Density of states near the Fermi level and volume per atom, calculated for crystals that contain copper

The table gives density of states near the Fermi level and volume per atom for 15 crystals that contain copper, calculated with r2SCAN in VASP 6.6.1. The mean atomic masses are fixed by the formulas and were not calculated.

| crystal | structure | DOS within 0.2 eV of the Fermi level (states/eV per atom) | volume per atom (Å³) | mean atomic mass (u) |
|---|---|---|---|---|
| ZnCuO2 | I4_1/amd | 0.212 | 9.6 | 40 |
| FeCu3 | Fm-3m | 0.521 | 11.8 | 62 |
| TlCu2Te2 | I4/mmm | 0.335 | 25.0 | 117 |
| Al3Cu4Ru3 | Pm | 0.493 | 12.8 | 64 |
| SrCu2As2 | I4/mmm | 0.343 | 19.0 | 73 |
| AlCu | P4/mmm | 0.274 | 12.9 | 45 |
| CuIr | P-1 | 1.167 | 13.8 | 128 |
| CdCu | P4/mmm | 0.248 | 15.8 | 88 |
| CuSn2Pb2 | Ccc2 | 0.497 | 25.8 | 143 |
| Al2CuPt | P4mm | 0.307 | 14.3 | 78 |
| CuBiH4 | R-3m | 0.237 | 10.3 | 46 |
| Al6CuIr | P-6m2 | 0.302 | 15.2 | 52 |
| Cu4Pt | R-3m | 0.321 | 12.5 | 90 |
| AlCu | P-1 | 0.201 | 13.7 | 45 |
| Cu2Ir | P-3m1 | 0.667 | 12.7 | 106 |

At the ends of the density of states near the Fermi level range stand AlCu (P-1), with 0.201 states/eV per atom, and CuIr, with 1.167 states/eV per atom. Crystals with a higher density of states near the Fermi level mostly have a higher mean atomic mass as well. FeCu3 and Cu4Pt go against this tendency. The density of states near the Fermi level of FeCu3 is 0.521 states/eV per atom and that of Cu4Pt is 0.321 states/eV per atom, but the mean atomic mass of FeCu3, 62 u, is lower than that of Cu4Pt, 90 u. Al3Cu4Ru3 and CdCu are also an exception: Al3Cu4Ru3 has the higher density of states near the Fermi level (0.493 states/eV per atom against 0.248 states/eV per atom), yet its mean atomic mass is lower (64 u against 88 u). For the 3 crystals that contain iridium, the density of states near the Fermi level averages 0.712 states/eV per atom. The remaining crystals average 0.332 states/eV per atom.